For 9 point defects in crystals that contain lithium the table gives maximum gap near the Fermi level and maximum atomic spin moment. The numbers were calculated with PBE0, run in VASP. Structure relaxation was done first, with PBE, and the values here build on those structures.

```
crystal     crystal structure                                                    defect  max. gap near the Fermi level (eV)  max. spin moment of an atom (μB)
LiTiFeO4                 Imm2                          O interstitial, cell of 29 atoms                               4.095                               4.1
Li3BrCl2                 P3m1                                                  12.5% Se                               4.242                               0.5
LiScCoH5               P4/nmm                                Ti-doped, cell of 32 atoms                               0.336                               0.4
Li16Nb2N8O                R-3  Li vacancy (next to 6 Li, 3 N and 1 O), cell of 26 atoms                               3.878                               0.2
LiTaO3                    R3c                                                  12.5% Hf                               4.926                               0.2
NaLiC2                     C2                                Ba-doped, cell of 24 atoms                               3.807                               0.1
Li3Be4AgP4               I4mm                 P vacancy (site 1 of 3), cell of 23 atoms                               0.572                               0.1
Li3As                  P6/mmm                              As vacancy, cell of 31 atoms                               1.158                               0.0
LiCl                rock salt                              Cl vacancy, cell of 53 atoms                               4.539                               0.0
```

The largest maximum gap near the Fermi level belongs to LiTaO3 with 12.5% Hf, at 4.926 eV, and the smallest maximum gap near the Fermi level to Ti-doped LiScCoH5, at 0.336 eV. There is no clear pattern between maximum gap near the Fermi level and maximum atomic spin moment across these crystals. For the 3 crystals that contain oxygen, the mean maximum gap near the Fermi level comes to 4.300 eV. The others average 2.442 eV.